Below are 7 crystals that contain copper. For each one, Quantum ESPRESSO calculations at the LDA level give the minimum optical phonon frequency, formation energy, mean nearest-neighbour distance and Fermi velocity shown.

| crystal | structure | min. optical phonon at Γ (cm⁻¹) | formation energy (eV/atom) | mean nearest-neighbour distance (Å) | mean Fermi velocity (×10⁵ m/s) |
|---|---|---|---|---|---|
| Al2Cu | antifluorite | 273.01 | −0.220 | 2.454 | 11.549 |
| ScCuSn | half-Heusler | 194.72 | −0.635 | 2.628 | 3.822 |
| Al2CoCu | Heusler | 162.61 | −0.404 | 2.473 | 5.764 |
| AlCuGe | half-Heusler | 121.76 | 0.067 | 2.498 | 7.678 |
| YInCu2 | Heusler | 111.95 | −0.368 | 2.793 | 6.894 |
| Al2CuAg | Heusler | 95.16 | −0.043 | 2.637 | 8.836 |
| Li2CuAs | Heusler | 73.11 | −0.354 | 2.525 | 6.062 |

As the Fermi velocity rises, the formation energy tends to rise too. Al2Cu does not fit this tendency: its Fermi velocity is higher than that of AlCuGe (11.549 ×10⁵ m/s against 7.678 ×10⁵ m/s), yet its formation energy is lower, −0.220 eV/atom against 0.067 eV/atom. Al2Cu has the highest Fermi velocity in the table, 11.549 ×10⁵ m/s, and ScCuSn has the lowest, 3.822 ×10⁵ m/s.